Calculated values (r2SCAN, the unnamed code) of the distance to the site's neighbours, substitution energy and change in volume per atom for 14 silicon-doped crystals follow.

| crystal | crystal structure | defect | mean distance to neighbours (Å) | substitution energy (eV) | change in volume (%) |
|---|---|---|---|---|---|
| YC2 | I4/mmm | Si-doped, cell of 24 atoms | 1.727 | 2.0 | 2.537 |
| HfTa2C3 | Immm | Si-doped, −1.5% biaxial strain in the (001) plane, cell of 30 atoms | 2.388 | 4.8 | 1.804 |
| In4PN3 | P-43m | Si-doped, cell of 32 atoms | 2.457 | 2.7 | 0.704 |
| GaCuSe2 | P-4m2 | Si-doped, cell of 32 atoms | 2.373 | 2.0 | 0.438 |
| AlInBiAs | R3m | Si-doped, cell of 28 atoms | 2.546 | 1.6 | -0.267 |
| Ga4In3As2P5 | Cm | Si-doped, cell of 28 atoms | 2.440 | 1.8 | -0.269 |
| MgGeP2 | Pna2_1 | Si-doped, cell of 32 atoms | 2.259 | -0.5 | -0.680 |
| Pd | fcc | Si-doped, cell of 27 atoms | 2.710 | -2.0 | -0.788 |
| Cu2HgGeS4 | Pmn2_1 | Si-doped, cell of 32 atoms | 2.153 | -0.9 | -0.852 |
| Al4GaP5 | Imm2 | Si-doped, cell of 30 atoms | 2.283 | 2.1 | -1.190 |
| In2Ge2O7 | C2/m | Si-doped, cell of 33 atoms | 1.636 | -3.6 | -1.555 |
| BeSnAs2 | I-42d | Si-doped, cell of 32 atoms | 2.409 | 0.1 | -1.878 |
| InN | wurtzite | Si-doped, cell of 36 atoms | 1.801 | -1.9 | -2.421 |
| HfSn3O8 | C222 | Si-doped, cell of 48 atoms | 1.855 | -1.7 | -2.466 |

The highest substitution energy in the table belongs to Si-doped HfTa2C3 (4.8 eV), the lowest to Si-doped In2Ge2O7 (-3.6 eV). On the whole, sorting by change in volume per atom also sorts by substitution energy, with some departures. Si-doped AlInBiAs and Si-doped Al4GaP5 do not fit. The change in volume per atom is larger for Si-doped AlInBiAs (-0.267 % against -1.190 %), while the substitution energy of Si-doped AlInBiAs is lower (1.6 eV against 2.1 eV). Averaged over the 3 crystals that contain germanium, the substitution energy is -1.7 eV. For the remaining crystals it is 1.0 eV. Convention: defects are neutral, and the reference for added or removed atoms is the pure elements.